Here the calculated maximum gap near the Fermi level and substitution energy are shown for 8 tin-doped crystals. The values come from PBE calculations carried out in CP2K 2026.2.

| crystal | crystal structure | defect | max. gap near the Fermi level (eV) | substitution energy (eV) |
|---|---|---|---|---|
| KNbF6 | P4_2/mcm | Sn-doped, cell of 32 atoms | 5.34 | 8.192 |
| TaNbB2O8 | I-4m2 | Sn-doped, cell of 48 atoms | 2.93 | 7.939 |
| TiO2 | Pnma | Sn-doped, cell of 24 atoms | 2.76 | 5.593 |
| SiO2 | P4_2/mnm | Sn-doped, cell of 48 atoms | 4.23 | 5.268 |
| AlInCdO4 | R3m | Sn-doped, cell of 28 atoms | 0.52 | 4.300 |
| Al3As2P | I-4m2 | Sn-doped, cell of 30 atoms | 1.52 | 1.949 |
| Al2InAsP2 | Imm2 | Sn-doped, cell of 30 atoms | 1.02 | 1.185 |
| Na3AsS4 | I-43m | Sn-doped, cell of 32 atoms | 1.42 | 0.451 |

Looking at the substitution energy column, Sn-doped KNbF6 comes out on top with 8.192 eV and Sn-doped Na3AsS4 at the bottom with 0.451 eV. In this table, a higher substitution energy mostly goes along with a larger maximum gap near the Fermi level. Sn-doped Na3AsS4 and Sn-doped AlInCdO4 are one counterexample. The substitution energy of Sn-doped AlInCdO4 (4.300 eV) is higher than that of Sn-doped Na3AsS4 (0.451 eV), but the maximum gap near the Fermi level of Sn-doped AlInCdO4 (0.52 eV) is smaller than that of Sn-doped Na3AsS4 (1.42 eV). The defects are neutral, and their energies are for atoms exchanged with the pure elements.